## A computational survey of maximum shift of a host atom and defect formation energy in point defects in crystals that contain iridium

Using UPET at the PET-MAD-S 1.6 level, we have calculated the maximum shift of a host atom and defect formation energy of 10 point defects in crystals that contain iridium. The results are collected in the table below.

\begin{tabular}{lrrrr}
\hline
crystal & crystal structure & defect & max. shift of a host atom (Å) & defect formation energy (eV) \\
\hline
Nb3Ir & Pm-3n & Nb vacancy, cell of 31 atoms & 0.30 & 2.26 \\
BaIr2P2 & I4/mmm & Ir-on-P antisite, cell of 25 atoms & 0.36 & 1.83 \\
Al4Ir2Ru2Mo & P3m1 & Ru-on-Ir antisite (next to 7 Al and 1 Ru), cell of 36 atoms & 0.02 & 1.27 \\
Hf2PtIrSi2 & Pmc2\_1 & Si-on-Ir antisite, cell of 24 atoms & 0.15 & 2.15 \\
Li2IrOsO6 & R-3 & Ir-on-Os antisite, cell of 40 atoms & 0.08 & 1.38 \\
Ag2AuIr & Pmm2 & Ir-on-Au antisite, cell of 32 atoms & 0.10 & 0.54 \\
PdPtIr2Si4 & Pm & Pt-on-Pd antisite, cell of 32 atoms & 0.03 & -0.41 \\
Sc4Ir7Si6 & Im-3m & He interstitial, cell of 35 atoms & 0.56 & 2.66 \\
BaGa6Ir & P4/mmm & Ga vacancy (next to 5 Ga), cell of 31 atoms & 0.15 & 0.95 \\
AlIr & R-3m & Al-on-Ir antisite, cell of 32 atoms & 0.09 & -0.24 \\
\hline
\end{tabular}

The He interstitial in Sc4Ir7Si6 shows the largest maximum shift of a host atom of the set (0.56 Å). At the other end lies the Ru-on-Ir antisite in Al4Ir2Ru2Mo, with 0.02 Å. In broad terms, the maximum shift of a host atom tends to be larger where the defect formation energy is higher. Comparing the Ru-on-Ir antisite in Al4Ir2Ru2Mo with the Al-on-Ir antisite in AlIr illustrates a departure from the trend. With a defect formation energy of 1.27 eV against -0.24 eV, the Ru-on-Ir antisite in Al4Ir2Ru2Mo might be expected to follow the pattern, yet its maximum shift of a host atom of 0.02 Å is smaller than the 0.09 Å found for the Al-on-Ir antisite in AlIr. All defects are treated as neutral, and their energies refer to atoms exchanged with the pure elements.